For 14 crystals that contain cadmium we have calculated the density, band gap and effective hole mass with LDA, using CP2K 2026.2, and the results are collected in the following table. Measured band gaps are usually larger than those obtained with LDA. A word of caution is in order: the calculations do not establish that each of these crystals can be made, and some of them exist only on paper.

| crystal | structure | density (g/cm³) | band gap (eV) | hole mass (mₑ) |
|---|---|---|---|---|
| Mg3Cd3Te5Se | Cm | 4.8 | 1.3 | 0.296 |
| Cd3Se2S | Imm2 | 5.5 | 0.5 | 0.139 |
| Cd4TeS3 | P-43m | 5.3 | 0.5 | 0.171 |
| Na2CdSe2 | Ibam | 4.3 | 1.2 | 0.378 |
| Cd3SeS2 | Cm | 5.2 | 0.7 | 0.218 |
| Zn2CdS3 | I-4m2 | 4.6 | 1.5 | 0.313 |
| MgCdTe2 | R3m | 4.9 | 1.3 | 0.236 |
| Zn2Cd5S7 | R3m | 4.8 | 1.0 | 0.307 |
| ZnCd2HgTe4 | Pm | 6.5 | 0.4 | 0.106 |
| Zn3CdSe8 | R-3 | 6.3 | 0.6 | 0.333 |
| MgCd3HgS5 | R3m | 5.0 | 0.5 | 0.225 |
| ZnCd3Se8 | R-3 | 6.4 | 0.4 | 0.345 |
| MgCdSn2P4 | I-4 | 4.3 | 1.0 | 0.200 |
| ZnCd2HgS4 | Pm | 5.6 | 0.6 | 0.225 |

It is useful to split the table. The 6 crystals that contain zinc average 5.7 g/cm³ in density, while the others average 4.9 g/cm³. The density tends to run against the band gap. Crystals whose band gap is larger mostly show a lower density, though not in every case. Exceptions exist, and Mg3Cd3Te5Se and MgCdSn2P4 provide one. Although Mg3Cd3Te5Se has the larger band gap of the two, 1.3 eV against 1.0 eV, its density of 4.8 g/cm³ is higher than that of MgCdSn2P4, 4.3 g/cm³.